These are calculated values, not measured ones: mean nearest-neighbour distance and density for 9 crystals that contain oxygen, computed with PET-OMAD-S using UPET. The mean atomic mass column needs no calculation, since it is fixed by the formula.

| crystal | structure | mean atomic mass (u) | mean nearest-neighbour distance (Å) | density (g/cm³) |
|---|---|---|---|---|
| Hf4C3O | Cmmm | 96 | 2.27 | 13.188 |
| Bi2SO2 | I4/mmm | 96 | 2.48 | 9.224 |
| HfNbO4 | Pmmn | 56 | 2.05 | 8.796 |
| In2O | Pn-3m | 82 | 2.19 | 6.342 |
| Ba3ZrTi2O9 | Pmm2 | 50 | 2.11 | 6.116 |
| NaNb4O5F | P4/mmm | 45 | 2.15 | 5.811 |
| TaNb2AsO10 | Pm | 43 | 1.86 | 5.353 |
| YHO2 | Pmn2_1 | 30 | 1.46 | 4.503 |
| KClO3 | R3m | 25 | 1.76 | 2.415 |

The mean nearest-neighbour distance ranges from 1.46 Å for YHO2 up to 2.48 Å for Bi2SO2. There is a tendency for the mean nearest-neighbour distance to be larger where the mean atomic mass is higher. HfNbO4 has a higher mean atomic mass than NaNb4O5F (56 u vs. 45 u), yet the mean nearest-neighbour distance of HfNbO4 is smaller: 2.05 Å vs. 2.15 Å.